### Point defects in crystals that contain boron: maximum atomic spin moment and distance to the site's neighbours

The table below covers 10 point defects in crystals that contain boron. The maximum atomic spin moment and distance to the site's neighbours in it were calculated with PBEsol, using Quantum ESPRESSO.

```
crystal   crystal structure                      defect  max. spin moment of an atom (μB)  mean distance to neighbours (Å)
FeBO3                  R-3c                      25% Si                               3.8                           1.5808
CrBO3                  R-3c   H-doped, cell of 40 atoms                               2.7                           1.2800
Fe23B6                Fm-3m   O-doped, cell of 29 atoms                               2.6                           2.1156
CoNi3B2                Fmm2                      25% Fe                               1.7                           2.4421
Co2B                 I4/mcm                      25% Pd                               1.1                           2.5182
CoB                    Pnma                      25% Fe                               0.9                           2.1053
AlBN2                 P-4m2   C-doped, cell of 32 atoms                               0.3                           1.7957
Al3B4N7                 R3m                     4.76% C                               0.2                           1.5367
BaTiB2O6                R-3  Sb-doped, cell of 40 atoms                               0.2                           2.1020
AlMoB                  Cmcm  Mn-doped, cell of 30 atoms                               0.1                           2.2850
```

For maximum atomic spin moment, the two ends are FeBO3 with 25% Si at 3.8 μB and Mn-doped AlMoB at 0.1 μB. If you try to match maximum atomic spin moment against distance to the site's neighbours, nothing systematic comes out here.